Screening of crystals of space group Imm2 that contain tellurium: lattice parameter b, mean nearest-neighbour distance and lattice parameter c

The table below lists the lattice parameter b, mean nearest-neighbour distance and lattice parameter c of 14 crystals of space group Imm2 that contain tellurium, calculated with rev-vdW-DF2 in VASP.

```
crystal,b (Å),mean nearest-neighbour distance (Å),c (Å)
Sn2Te3Se,23.7247,2.86,7.885
Zr3WTe8,27.8467,2.85,6.598
Hf3WTe8,27.7935,2.84,6.579
Nb3WTe8,27.6670,2.77,6.281
Ti3WTe8,27.3685,2.77,6.391
TaW3Te8,27.9485,2.74,6.184
TiMo3Te8,27.5350,2.74,6.219
ReMo3Te8,28.4032,2.71,6.150
Re3WTe8,27.6404,2.70,6.426
W2Te3Se,28.0089,2.67,6.007
Mo2Te3Se,27.8794,2.67,6.006
WMoTe3S,27.6623,2.63,5.955
WMo3Te6S2,27.6890,2.62,5.953
WTeSe,27.7163,2.61,5.903
```

For most pairs of crystals in the table, the one with the larger lattice parameter c also has the larger mean nearest-neighbour distance. One departure from the trend concerns Re3WTe8 and TaW3Te8. With 6.426 Å against 6.184 Å, Re3WTe8 has the larger lattice parameter c, but its mean nearest-neighbour distance (2.70 Å) is smaller than that of TaW3Te8 (2.74 Å). Among the crystals in the table, Sn2Te3Se has the largest lattice parameter c, at 7.885 Å, and WTeSe has the smallest lattice parameter c, at 5.903 Å.